### Table of change in volume per atom, distance to the site's neighbours and maximum gap near the Fermi level for point defects in crystals that contain nitrogen

Below are the change in volume per atom, distance to the site's neighbours and maximum gap near the Fermi level of 17 point defects in crystals that contain nitrogen. The values come from PBEsol calculations done in VASP 6.6.1, not from measurement.

```
crystal,crystal structure,defect,change in volume (%),mean distance to neighbours (Å),max. gap near the Fermi level (eV)
Sc2Al3GaN6,Amm2,"Si-doped, cell of 24 atoms",13.9,2.4524,0.6
BN,wurtzite,"Zn-doped, cell of 36 atoms",4.4,1.8351,4.7
Al5GaN6,P31m,6.67% Cd,2.6,2.1617,3.0
YSc3InN5,I4mm,"Ba-doped, cell of 50 atoms",2.6,2.5368,0.3
Si3N4,P6_3/m,12.5% O,2.6,1.8207,3.7
AlGa2N3,Cmc2_1,"Ge-doped, cell of 24 atoms",2.1,1.9237,2.2
InAlN2,R-3m,25% Sn,2.1,2.3239,0.4
GaAl3N4,Pm,"Sc-doped, cell of 32 atoms",2.0,2.0417,3.4
Y3Sc2InN6,P2/m,"Ca-doped, cell of 24 atoms",2.0,2.4548,0.7
Hf5GeN8,Pm,12.5% C,2.0,2.0974,0.9
Ga5In3N8,P3m1,"Cd-doped, cell of 48 atoms",1.5,2.2182,0.2
Al5Ga3N8,P3m1,4.17% C,0.8,1.9604,2.5
Al3InN4,P3m1,4.17% C,0.3,2.0502,1.0
Al2InN3,P3m1,"Ge-doped, cell of 36 atoms",0.2,1.9116,0.5
YSc3Al2N6,Pmm2,16.7% O,-0.6,2.2363,0.6
GaN,wurtzite,25% Si,-1.6,1.8634,1.7
ZnSiN2,R3m,25% B,-5.4,1.4460,1.4
```

As a rule, the distance to the site's neighbours tends to be smaller where the maximum gap near the Fermi level is larger. Compare Al5GaN6 with 6.67% Cd and Ge-doped Al2InN3: Al5GaN6 with 6.67% Cd has a larger maximum gap near the Fermi level, 3.0 eV against 0.5 eV, and still its distance to the site's neighbours of 2.1617 Å is larger than the 1.9116 Å of Ge-doped Al2InN3. The tendency also fails for Sc-doped GaAl3N4 and ZnSiN2 with 25% B. Although the maximum gap near the Fermi level of Sc-doped GaAl3N4 (3.4 eV) is larger than that of ZnSiN2 with 25% B (1.4 eV), the distance to the site's neighbours of Sc-doped GaAl3N4 (2.0417 Å) is larger than that of ZnSiN2 with 25% B (1.4460 Å). Splitting the table helps here: 4 crystals contain scandium, with a mean distance to the site's neighbours of 2.4201 Å, while the other crystals average 1.9734 Å. The distance to the site's neighbours ranges from 1.4460 Å for ZnSiN2 with 25% B to 2.5368 Å for Ba-doped YSc3InN5.